The following table gives calculated defect formation energy, outward shift of the neighbours and maximum shift of a host atom for 10 oxygen vacancies. The calculations used PBE as implemented in GPAW 26.7.0.

```
crystal    crystal structure                                                                 defect  defect formation energy (eV)  mean outward shift of neighbours (Å)  max. shift of a host atom (Å)
BaZnBO3F                 P-6                                            O vacancy, cell of 27 atoms                         5.218                                 -0.19                          0.418
GeSnO4                Pmn2_1                             O vacancy (next to 3 Sn), cell of 23 atoms                         3.687                                 -0.01                          0.143
HfTiO4                P2_1/m                    O vacancy (next to 2 Hf and 1 Ti), cell of 23 atoms                         5.311                                 -0.06                          0.139
NaAlO2                  R-3m  O vacancy, +1.2% biaxial strain in the (0001) plane, cell of 27 atoms                         6.526                                  0.00                          0.013
Zn2CdO3                 P3m1                             O vacancy (next to 4 Zn), cell of 23 atoms                         3.758                                 -0.10                          0.286
Ba2ZrHfO6             P4/mmm                             O vacancy (next to 2 Zr), cell of 29 atoms                         6.508                                  0.02                          0.052
ZrTiPb2O6               Amm2                    O vacancy (next to 1 Ti and 1 Zr), cell of 29 atoms                         4.736                                  0.15                          0.315
Hf2GeSnO8               Cmm2                              O vacancy (site 3 of 4), cell of 23 atoms                         4.040                                 -0.06                          0.401
Si2GeSnO8               Cmmm               O vacancy (next to 1 O, 2 Si and 1 Sn), cell of 23 atoms                         3.554                                 -0.22                          0.808
HfO2                       –                                     O vacancy, sheet, cell of 35 atoms                         1.800                                  0.03                          0.051
```

- In most pairs of crystals, the one whose outward shift of the neighbours is larger has the smaller maximum shift of a host atom.
- Take the O vacancy in ZrTiPb2O6 and the O vacancy in HfTiO4. The outward shift of the neighbours of the O vacancy in ZrTiPb2O6 is larger, 0.15 Å against -0.06 Å, but its maximum shift of a host atom, 0.315 Å, is larger than that of the O vacancy in HfTiO4, 0.139 Å.
- A mean maximum shift of a host atom of 0.451 Å applies to the 3 crystals that contain germanium, while the rest average 0.182 Å.